Calculated band gaps of crystals with the spinel structure

This table gives the band gaps of 10 crystals with the spinel structure, as obtained from AM05 calculations carried out in SIESTA. We did not relax the structures again. They had already been relaxed with PBEsol. The column with the mean atomic mass contains no calculated values. These follow from the formula of each crystal.

| crystal | band gap (eV) | mean atomic mass (u) |
|---|---|---|
| CuRh2O4 | 0.00 | 48 |
| Mn2SiO4 | 0.00 | 29 |
| Ni2CuO4 | 0.00 | 35 |
| ZnNi2O4 | 0.00 | 35 |
| Co2SiO4 | 0.00 | 30 |
| GeNi2O4 | 0.39 | 36 |
| Mg2GeO4 | 3.17 | 26 |
| ZnAl2O4 | 4.13 | 26 |
| Mg2SiO4 | 4.76 | 20 |
| MgAl2O4 | 5.26 | 20 |

Averaged over the 3 crystals that contain magnesium, the band gap is 4.40 eV. For the others, the mean is 0.65 eV. In most cases, a higher mean atomic mass goes together with a smaller band gap. The trend does not hold for GeNi2O4 and Mn2SiO4. Although GeNi2O4 has the higher mean atomic mass of the two (36 u against 29 u), its band gap is larger than that of Mn2SiO4 (0.39 eV against 0.00 eV).